### Results for crystals of four elements: density and Young's modulus

For 9 crystals of four elements, density and Young's modulus were calculated with PET-OMat-S+D3(BJ) in UPET. The table sums up what came out.

| crystal | structure | density (g/cm³) | Young's modulus (GPa) |
|---|---|---|---|
| K8SnPbI12 | P2/m | 4.051 | 17.0 |
| Al3GaTe2Se2 | P3m1 | 4.281 | 41.3 |
| MgPbBr2Cl2 | Cm | 4.485 | 24.9 |
| Mg4Zn4Te5Se3 | Pm | 4.549 | 39.1 |
| AlInTeSe | Pm | 4.894 | 37.8 |
| Ga4Sb2AsP | I-42m | 5.205 | 89.5 |
| In4SbAs2P | Aem2 | 5.395 | 63.1 |
| YAl2InN4 | P2/m | 6.022 | 311.8 |
| Bi2Sb2Te3Se3 | Cm | 7.081 | 43.9 |

Sorting by Young's modulus mostly sorts by density as well: crystals with a higher Young's modulus generally show a higher density. Compare Al3GaTe2Se2 with AlInTeSe: Al3GaTe2Se2 has the higher Young's modulus, 41.3 GPa against 37.8 GPa, and still its density is lower, 4.281 g/cm³ against 4.894 g/cm³.

One caveat: not all of these crystals are known to be makeable, and calculations of this kind do not settle that. Some are paper-only.